## Calculated band gap and formation energy of crystals that contain oxygen

Below are 14 crystals that contain oxygen with their band gap and formation energy, as calculated using SIESTA 5.4.2 with PBE.

\begin{tabular}{lrrr}
\hline
crystal & structure & band gap (eV) & formation energy (eV/atom) \\
\hline
Nb3GeS4O & P-6m2 & 0.0 & -0.550 \\
GaAgO2 & P3m1 & 0.0 & -0.927 \\
NbIr2WO8 & Pmmm & 0.0 & -1.578 \\
CrWMoO9 & P2/m & 0.0 & -1.767 \\
MgAl2PbO6 & P4/mmm & 0.0 & -2.003 \\
Ca2ZnCdO4 & Cm & 1.6 & -2.103 \\
NaMgVO4 & Cmcm & 3.5 & -2.593 \\
TaV3O8 & Cmmm & 0.0 & -2.650 \\
LuScAlInO6 & R3 & 3.5 & -2.827 \\
TaAlO4 & I-4m2 & 2.3 & -2.888 \\
ZrHf2NbO8 & P-4m2 & 0.0 & -3.191 \\
Ba3HfTi2O9 & Pmm2 & 2.1 & -3.293 \\
LuYAl2O6 & R32 & 5.3 & -3.317 \\
LaYSc2O6 & P4/mmm & 2.6 & -3.319 \\
\hline
\end{tabular}

As a general tendency, a higher formation energy goes with a smaller band gap in this table. Against the tendency, Ca2ZnCdO4 shows a higher formation energy than ZrHf2NbO8 (-2.103 eV/atom vs. -3.191 eV/atom), while its band gap is larger (1.6 eV vs. 0.0 eV). Formation energy ranges from -3.319 eV/atom for LaYSc2O6 up to -0.550 eV/atom for Nb3GeS4O.